## Phosphorus-doped crystals that contain oxygen and their gap between filled and empty levels and distance to the site's neighbours

This table covers gap between filled and empty levels and distance to the site's neighbours for 8 phosphorus-doped crystals that contain oxygen. The numbers come from calculations. They were run in the unnamed code with r2SCAN.

<table>
<tr><th>crystal</th><th>crystal structure</th><th>defect</th><th>gap between filled and empty levels (eV)</th><th>mean distance to neighbours (Å)</th></tr>
<tr><td>LaCO</td><td>C2/m</td><td>P-doped, cell of 24 atoms</td><td>0.4</td><td>1.62</td></tr>
<tr><td>GeO2</td><td>P4_2/mnm</td><td>P-doped, cell of 48 atoms</td><td>0.0</td><td>1.75</td></tr>
<tr><td>SrBi2O6</td><td>P-31m</td><td>P-doped, cell of 27 atoms</td><td>0.0</td><td>2.15</td></tr>
<tr><td>BiFeO3</td><td>R3c</td><td>P-doped, cell of 40 atoms</td><td>1.8</td><td>2.25</td></tr>
<tr><td>ZnGa2O4</td><td>spinel</td><td>P-doped, cell of 28 atoms</td><td>0.0</td><td>2.28</td></tr>
<tr><td>TiO2</td><td>Pnma</td><td>P-doped, cell of 24 atoms</td><td>0.2</td><td>2.40</td></tr>
<tr><td>SrAl4O7</td><td>C2/c</td><td>P-doped, cell of 24 atoms</td><td>1.2</td><td>2.41</td></tr>
<tr><td>Ba4Zr3O10</td><td>I4/mmm</td><td>P-doped, cell of 34 atoms</td><td>0.0</td><td>2.68</td></tr>
</table>

In this set, the distance to the site's neighbours does not follow the gap between filled and empty levels in any clear way.